**Summary of density, volume per atom and lattice parameter c across crystals of space group P312 that contain oxygen**

The table lists density, volume per atom and lattice parameter c for 11 crystals of space group P312 that contain oxygen, calculated with PET-OMat-S in UPET.

| crystal | density (g/cm³) | volume per atom (Å³) | c (Å) |
|---|---|---|---|
| CaHfMoO6 | 5.54 | 13.679 | 5.0017 |
| LaTaVO6 | 6.28 | 13.716 | 5.2061 |
| LaTiTaO6 | 6.21 | 13.779 | 5.1889 |
| CaZrMoO6 | 4.32 | 13.796 | 4.9887 |
| CaMoSnO6 | 4.69 | 13.798 | 5.0260 |
| SrMoGeO6 | 4.70 | 13.838 | 5.4236 |
| LaHfTaO6 | 7.55 | 14.533 | 5.1481 |
| LaZrTaO6 | 6.38 | 14.655 | 5.1363 |
| SrMoSnO6 | 4.91 | 14.975 | 5.3625 |
| SrBiSbO6 | 5.96 | 15.910 | 5.4493 |
| BaWMoO6 | 5.83 | 16.232 | 5.7601 |

The lattice parameter c and the density show no clear relation in this table.